For 15 crystals of space group R-3m, minimum optical phonon frequency and minimum direct gap were calculated with PBE in VASP and are tabulated below.

| crystal | min. optical phonon at Γ (cm⁻¹) | minimum direct gap (eV) |
|---|---|---|
| BaSrF4 | 76.6 | 6.576 |
| NaBiF4 | 77.1 | 4.471 |
| LiLuO2 | 72.3 | 4.318 |
| Cs2BrF | 40.5 | 4.311 |
| BaMgC2O6 | −91.1 | 4.155 |
| Li4AgCl5 | 37.6 | 3.346 |
| NaAgCl2 | 69.1 | 2.573 |
| Al4C3 | 169.1 | 2.000 |
| Ca2PI | 61.5 | 1.943 |
| Sr2NCl | 101.9 | 1.940 |
| ZrSi5N8 | 96.6 | 1.592 |
| Y2ScAlN4 | 99.2 | 1.309 |
| GaN | 110.9 | 1.187 |
| GaP | 69.6 | 1.139 |
| ZnGeO2 | −138.0 | 0.782 |

Across these crystals, the minimum direct gap says little about the minimum optical phonon frequency. Of all entries, BaSrF4 has the largest minimum direct gap, at 6.576 eV, and ZnGeO2 the smallest, at 0.782 eV. For the 3 entries that contain fluorine, the mean minimum direct gap comes to 5.119 eV, compared with 2.190 eV for the rest.

Negative frequencies in the table denote imaginary modes, so the structure is not stable in this form.